# Exercise: outward shift of the neighbours, maximum shift of a host atom, density of states near the Fermi level and defect formation energy for a set of copper vacancies

The values in the table were not taken from experiment but calculated with r2SCAN in VASP: they gave the outward shift of the neighbours, maximum shift of a host atom, density of states near the Fermi level and defect formation energy of 10 copper vacancies.

```json
[
  {"crystal": "CsCu4S3", "crystal structure": "P4/mmm", "defect": "Cu vacancy, cell of 31 atoms", "mean outward shift of neighbours (Å)": -0.003, "max. shift of a host atom (Å)": 0.2, "DOS within 0.4 eV of the Fermi level (states/eV per atom)": 0.557, "defect formation energy (eV)": 0.372},
  {"crystal": "GaCuS2", "crystal structure": "R-3m", "defect": "Cu vacancy, cell of 27 atoms", "mean outward shift of neighbours (Å)": 0.077, "max. shift of a host atom (Å)": 0.1, "DOS within 0.4 eV of the Fermi level (states/eV per atom)": 0.393, "defect formation energy (eV)": -0.063},
  {"crystal": "Al8Cu3Ru", "crystal structure": "C222", "defect": "Cu vacancy (site 3 of 3), cell of 35 atoms", "mean outward shift of neighbours (Å)": -0.038, "max. shift of a host atom (Å)": 0.1, "DOS within 0.4 eV of the Fermi level (states/eV per atom)": 0.391, "defect formation energy (eV)": 1.328},
  {"crystal": "Al2Cu", "crystal structure": "antifluorite", "defect": "Cu vacancy, cell of 23 atoms", "mean outward shift of neighbours (Å)": -0.014, "max. shift of a host atom (Å)": 0.0, "DOS within 0.4 eV of the Fermi level (states/eV per atom)": 0.279, "defect formation energy (eV)": 1.256},
  {"crystal": "CuIr", "crystal structure": "P4/mmm", "defect": "Cu vacancy, cell of 31 atoms", "mean outward shift of neighbours (Å)": -0.043, "max. shift of a host atom (Å)": 0.0, "DOS within 0.4 eV of the Fermi level (states/eV per atom)": 1.348, "defect formation energy (eV)": 1.503},
  {"crystal": "Al4CuIr", "crystal structure": "I422", "defect": "Cu vacancy, cell of 23 atoms", "mean outward shift of neighbours (Å)": -0.031, "max. shift of a host atom (Å)": 0.0, "DOS within 0.4 eV of the Fermi level (states/eV per atom)": 0.383, "defect formation energy (eV)": 1.073},
  {"crystal": "AlCu3", "crystal structure": "Pmmm", "defect": "Cu vacancy (next to 4 Al and 8 Cu), cell of 31 atoms", "mean outward shift of neighbours (Å)": -0.024, "max. shift of a host atom (Å)": 0.1, "DOS within 0.4 eV of the Fermi level (states/eV per atom)": 0.278, "defect formation energy (eV)": 0.769},
  {"crystal": "CuAu3", "crystal structure": "Cu3Au type", "defect": "Cu vacancy, cell of 31 atoms", "mean outward shift of neighbours (Å)": -0.014, "max. shift of a host atom (Å)": 0.0, "DOS within 0.4 eV of the Fermi level (states/eV per atom)": 0.266, "defect formation energy (eV)": 0.228},
  {"crystal": "NbAlCuRu", "crystal structure": "Pmmm", "defect": "Cu vacancy, cell of 31 atoms", "mean outward shift of neighbours (Å)": -0.052, "max. shift of a host atom (Å)": 0.1, "DOS within 0.4 eV of the Fermi level (states/eV per atom)": 0.514, "defect formation energy (eV)": 0.870},
  {"crystal": "Al6CuPt", "crystal structure": "P4/mmm", "defect": "Cu vacancy, cell of 31 atoms", "mean outward shift of neighbours (Å)": -0.029, "max. shift of a host atom (Å)": 0.1, "DOS within 0.4 eV of the Fermi level (states/eV per atom)": 0.349, "defect formation energy (eV)": 0.431}
]
```

- When the crystals were compared by outward shift of the neighbours and by defect formation energy, a larger outward shift of the neighbours was mostly matched by a lower defect formation energy.
- For the Cu vacancy in Al2Cu compared with the Cu vacancy in Al6CuPt, the tendency was reversed. The outward shift of the neighbours was -0.014 Å against -0.029 Å, while the defect formation energy was 1.256 eV against 0.431 eV, so the Cu vacancy in Al2Cu had the larger outward shift of the neighbours and still the higher defect formation energy.
- Of all entries, the Cu vacancy in CuIr had the highest defect formation energy (1.503 eV) and the Cu vacancy in GaCuS2 the lowest defect formation energy (-0.063 eV).

The defects were neutral, and their energies were for atoms exchanged with the pure elements.